Calculated mean nearest-neighbour distance and net spin moment per atom of crystals that contain platinum

Each of the 14 crystals that contain platinum below appears with its mean nearest-neighbour distance and net spin moment per atom. The values come from calculations with LDA in Quantum ESPRESSO 7.5.

| crystal | mean nearest-neighbour distance (Å) | net moment per atom (μB) |
|---|---|---|
| FePt (P4/mmm) | 2.62 | 0.0 |
| NiPtF6 (R-3) | 1.93 | 0.2 |
| Ni3Pt (Cu3Au type) | 2.52 | 0.5 |
| NiPt (WC type) | 2.58 | 0.5 |
| Ni6Pt (C2/m) | 2.42 | 0.6 |
| Co3Ni3Pt2 (P-4m2) | 2.51 | 1.0 |
| MnPt3 (Cu3Au type) | 2.71 | 1.0 |
| MnNiPdPt (Pmmm) | 2.61 | 1.1 |
| Fe2NiPdPt2 (Cm) | 2.59 | 1.2 |
| Fe2NiPt (Pmmm) | 2.45 | 1.6 |
| FePt (CsCl type) | 2.58 | 1.7 |
| Fe4CoNiPt2 (R3m) | 2.37 | 1.8 |
| Fe2Co2Pt (I4mm) | 2.42 | 1.8 |
| Fe7Pt (Im-3m) | 2.46 | 2.3 |

Knowing the mean nearest-neighbour distance of a crystal here tells little about its net spin moment per atom. With almost equal mean nearest-neighbour distance (2.62 Å for FePt (P4/mmm), 2.61 Å for MnNiPdPt), the two crystals still reach quite different values of net spin moment per atom, 0.0 μB and 1.1 μB. Of the crystals in the table, 7 contain iron. Their mean net spin moment per atom is 1.5 μB, against 0.7 μB for the remainder. Fe7Pt has the largest net spin moment per atom in the table, 2.3 μB, and FePt (P4/mmm) the smallest, 0.0 μB. Whether all of these crystals can be made is a question that calculations of this kind do not answer, and some of them exist only on paper.